# Crystals of space group I-4 that contain sulfur: calculated birefringence, lattice parameter a and density

The table contains 10 crystals of space group I-4 that contain sulfur. For each crystal it shows the birefringence, lattice parameter a and density, calculated with r2SCAN in the unnamed code.

| crystal | birefringence, extraordinary less ordinary index | a (Å) | density (g/cm³) |
|---|---|---|---|
| AlGaAg2S4 | -0.07 | 5.745 | 4.3 |
| Li2CuPS4 | 0.14 | 5.514 | 2.6 |
| LiZnPS4 | 0.02 | 5.773 | 2.6 |
| GaAg2BS4 | -0.08 | 5.610 | 4.7 |
| Na2CuPS4 | -0.06 | 6.403 | 2.7 |
| GeSnS4 | 0.06 | 5.819 | 3.3 |
| LiCdAgSiS4 | -0.06 | 5.513 | 3.7 |
| NaGaSnS4 | 0.00 | 6.313 | 3.1 |
| NaCdAgSiS4 | -0.03 | 5.516 | 3.6 |
| AlAg2BS4 | -0.10 | 5.589 | 4.3 |

- Of all crystals in the table, Li2CuPS4 has the highest birefringence and AlAg2BS4 the lowest.
- Crystals with a higher density mostly have a lower birefringence. This is a tendency, not a strict rule.
- Compare GeSnS4 and Na2CuPS4. GeSnS4 has the higher density, 3.3 g/cm³ against 2.7 g/cm³. Its birefringence, however, is higher: 0.06 against -0.06.